# Computed lattice parameter a and density of crystals of space group P3_221

The lattice parameter a and density in the following table were computed in UPET with PET-OMat-S, for 9 crystals of space group P3_221. The mean atomic mass needs no calculation of this kind, since it follows from the formula of each crystal.

```
crystal  mean atomic mass (u)   a (Å)  density (g/cm³)
SiS2                     30.7  5.8153             2.29
AlPO4                    20.3  5.0513             2.46
SiO2                     20.0  5.0092             2.50
CO2                      14.7  4.0799             3.28
SiSe2                    62.0  6.1412             3.88
SnO2                     50.2  5.4090             4.63
HfO2                     70.2  6.1779             4.69
Te                      127.6  4.5699             6.02
CdTe                    120.0  4.6282             6.17
```

Knowing the mean atomic mass of one of these crystals doesn't tell you much about its lattice parameter a. The lattice parameter a rises steadily along the series SiO2 5.0092 Å, SiS2 5.8153 Å, SiSe2 6.1412 Å, in which one element descends its group of the periodic table.